**Density of states near the Fermi level and work function, computed for films that contain tungsten**

Listed here are 8 films that contain tungsten with their density of states near the Fermi level and work function. The values come from calculations with vdW-DF, run in SIESTA 5.4.2. The geometries used here come from an earlier relaxation with PBEsol.

| crystal | crystal structure | film | DOS within 0.2 eV of the Fermi level (states/eV per atom) | work function (eV) |
|---|---|---|---|---|
| Ta2WCN2(010) | Amm2 | 7.3 Å | 0.483 | 4.13 |
| NbWSi(001) | – | 10 Å, Si at the surface | 0.599 | 4.60 |
| WMoC(11-20) | P3m1 | 7.6 Å | 0.714 | 3.93 |
| WMo(010) | Cmmm | 8.9 Å | 0.874 | 4.41 |
| TaNbW(001) | – | 10 Å, Ta at the surface | 1.135 | 3.27 |
| Ni4W(110) | I4/m | 8.0 Å | 1.138 | 4.05 |
| Nb2W(001) | – | 10 Å, Nb at the surface | 1.325 | 3.13 |
| NbWMo(001) | – | 10 Å, Mo at the surface | 1.489 | 3.38 |

In most cases, a crystal whose work function is larger has a lower density of states near the Fermi level. Against the trend, NbWSi(001) combines a larger work function than Ta2WCN2(010) (4.60 eV versus 4.13 eV) with a higher density of states near the Fermi level (0.599 states/eV per atom versus 0.483 states/eV per atom). Split by whether they contain niobium, the crystals give mean densities of states near the Fermi level of 1.137 states/eV per atom for the 4 that do and 0.802 states/eV per atom for the others.